## Calculated substitution energy and maximum gap near the Fermi level for nitrogen-doped crystals

Listed below are the substitution energy and maximum gap near the Fermi level of 8 nitrogen-doped crystals. All values were calculated with PBE using CP2K 2026.2.

| crystal | crystal structure | defect | substitution energy (eV) | max. gap near the Fermi level (eV) |
|---|---|---|---|---|
| MgZnO2 | P-6m2 | N-doped, cell of 32 atoms | 5.19 | 0.65 |
| HfC | P6_3mc | N-doped, cell of 32 atoms | -2.66 | 0.79 |
| ZnCd3SeS3 | Pmm2 | N-doped, cell of 32 atoms | 3.62 | 0.88 |
| TiO2 | Pbcn | N-doped, cell of 24 atoms | 4.68 | 1.18 |
| Ba2TiSnO6 | P4mm | N-doped, cell of 40 atoms | 4.93 | 1.60 |
| Sc2O3 | R-3c | N-doped, cell of 40 atoms | 5.30 | 2.53 |
| HfO2 | P4_2/mnm | N-doped, cell of 24 atoms | 5.29 | 2.56 |
| SiO2 | P6_322 | N-doped, cell of 36 atoms | 5.24 | 4.28 |

N-doped SiO2 has the largest maximum gap near the Fermi level of the table, 4.28 eV, and N-doped MgZnO2 the smallest, 0.65 eV. Crystals with a larger maximum gap near the Fermi level tend to have a higher substitution energy as well. This does not hold for N-doped ZnCd3SeS3 and N-doped MgZnO2. The maximum gap near the Fermi level of N-doped ZnCd3SeS3 is larger, 0.88 eV against 0.65 eV, while its substitution energy is lower, 3.62 eV against 5.19 eV. The energies listed are for neutral defects. Atoms are taken as exchanged with the pure elements.